**Calculated formation energy, lattice parameter c, basal-plane lattice thermal conductivity at 300 K and density of crystals with the wurtzite structure**

Listed here are 6 crystals with the wurtzite structure together with their formation energy, lattice parameter c, basal-plane lattice thermal conductivity at 300 K and density. All values were obtained from PET-OMat-S+D3(BJ) calculations carried out in UPET 0.3.1.

```json
[
  {"crystal": "InN", "formation energy (eV/atom)": -0.05, "c (Å)": 5.7517, "basal-plane lattice thermal conductivity at 300 K (W/(m K))": 107.10, "density (g/cm³)": 6.791},
  {"crystal": "GaAs", "formation energy (eV/atom)": -0.29, "c (Å)": 6.6049, "basal-plane lattice thermal conductivity at 300 K (W/(m K))": 32.39, "density (g/cm³)": 5.231},
  {"crystal": "CdS", "formation energy (eV/atom)": -0.69, "c (Å)": 6.7545, "basal-plane lattice thermal conductivity at 300 K (W/(m K))": 12.24, "density (g/cm³)": 4.756},
  {"crystal": "MgSe", "formation energy (eV/atom)": -1.23, "c (Å)": 6.7542, "basal-plane lattice thermal conductivity at 300 K (W/(m K))": 15.30, "density (g/cm³)": 3.315},
  {"crystal": "AlN", "formation energy (eV/atom)": -1.56, "c (Å)": 4.9718, "basal-plane lattice thermal conductivity at 300 K (W/(m K))": 329.26, "density (g/cm³)": 3.271},
  {"crystal": "BP", "formation energy (eV/atom)": -0.45, "c (Å)": 5.2576, "basal-plane lattice thermal conductivity at 300 K (W/(m K))": 443.55, "density (g/cm³)": 3.031}
]
```

A higher formation energy tends to go with a higher density, although the relation is not strict. Compared with MgSe, BP has a higher formation energy (-0.45 eV/atom versus -1.23 eV/atom) but a lower density (3.031 g/cm³ versus 3.315 g/cm³), contrary to the general pattern.